This section treats 13 films that contain silicon. The table gives their work function and density of states near the Fermi level, each computed with PBEsol in CP2K. We take the crystal structures from relaxations carried out beforehand with PBE.

| crystal | crystal structure | film | work function (eV) | DOS within 0.2 eV of the Fermi level (states/eV per atom) |
|---|---|---|---|---|
| CoNi2Si6(100) | I4/mmm | 7.6 Å | 5.015 | 0.28 |
| Ni2SiGe(100) | Pmn2_1 | 8.5 Å | 4.804 | 0.47 |
| TaMnSi4(100) | C2/m | 11.7 Å | 4.793 | 0.47 |
| NiPtSiGe(100) | P2_1 | 14.6 Å | 4.730 | 0.45 |
| Ta3SiGe5(001) | C2 | 20.3 Å | 4.726 | 0.48 |
| NiSi2(111) | fluorite | 15.7 Å | 4.712 | 0.33 |
| PdSi(010) | Pnma | 3.5 Å | 4.666 | 0.51 |
| Li2ZnSi3(11-20) | P3m1 | 6.1 Å | 4.562 | 0.37 |
| WMo3Si2Ge2(100) | – | 10 Å, W at the surface | 4.464 | 0.73 |
| VMo3Si2Ge2(100) | – | 10 Å, V at the surface | 4.316 | 0.81 |
| ZrTiSi4(110) | F222 | 8.6 Å | 4.102 | 0.62 |
| NbMo3Si2Ge2(100) | – | 10 Å, Nb at the surface | 4.051 | 0.64 |
| HfTiSi4(110) | F222 | 4.3 Å | 3.760 | 0.50 |

Among these crystals, CoNi2Si6(100) has the largest work function, 5.015 eV, and HfTiSi4(110) the smallest, 3.760 eV. A larger work function tends to go with a lower density of states near the Fermi level in this table. WMo3Si2Ge2(100) and HfTiSi4(110) depart from the trend. With a work function of 4.464 eV, WMo3Si2Ge2(100) exceeds HfTiSi4(110) (3.760 eV), yet the density of states near the Fermi level of WMo3Si2Ge2(100), 0.73 states/eV per atom, is higher than that of HfTiSi4(110), 0.50 states/eV per atom. The 4 crystals that contain nickel have a mean work function of 4.815 eV, the others one of 4.382 eV.